Here are the formation energy, band gap and volume per atom I got for 13 crystals of space group C2/m that contain oxygen. All values were calculated in the unnamed plane-wave code with r2SCAN+rVV10.

<table>
<tr><th>crystal</th><th>formation energy (eV/atom)</th><th>band gap (eV)</th><th>volume per atom (Å³)</th></tr>
<tr><td>Lu2Si2O7</td><td>-3.5364</td><td>5.23</td><td>12.438</td></tr>
<tr><td>Mg4ZrHfO8</td><td>-3.2836</td><td>4.57</td><td>11.678</td></tr>
<tr><td>Nb4Ag2O11</td><td>-2.4073</td><td>1.96</td><td>13.533</td></tr>
<tr><td>SrW2O6</td><td>-2.5893</td><td>1.63</td><td>13.840</td></tr>
<tr><td>Y2Si2O7</td><td>-3.5573</td><td>5.37</td><td>12.936</td></tr>
<tr><td>MgCdH4O4</td><td>-1.5333</td><td>3.07</td><td>8.793</td></tr>
<tr><td>V2Mn2O7</td><td>-2.4588</td><td>0.43</td><td>12.244</td></tr>
<tr><td>Nb4Cu2O11</td><td>-2.4130</td><td>0.68</td><td>13.662</td></tr>
<tr><td>Mg4HfSnO8</td><td>-2.9208</td><td>3.80</td><td>11.542</td></tr>
<tr><td>ScIn2Cu3O6</td><td>-1.7638</td><td>1.40</td><td>13.264</td></tr>
<tr><td>Mg4Cd3O7</td><td>-2.1997</td><td>1.63</td><td>10.979</td></tr>
<tr><td>Na2Nb4O11</td><td>-2.7915</td><td>3.17</td><td>14.285</td></tr>
<tr><td>Sr2Sb2S3O2</td><td>-1.7834</td><td>1.29</td><td>21.569</td></tr>
</table>

In terms of band gap, Y2Si2O7 was at the top with 5.37 eV and V2Mn2O7 at the bottom with 0.43 eV. Crystals with a larger band gap mostly had a lower formation energy. One exception was MgCdH4O4: its band gap was larger than that of V2Mn2O7 (3.07 eV against 0.43 eV), yet its formation energy was higher (-1.5333 eV/atom against -2.4588 eV/atom). The calculations did not establish that every crystal here can be made. Several are known only on paper.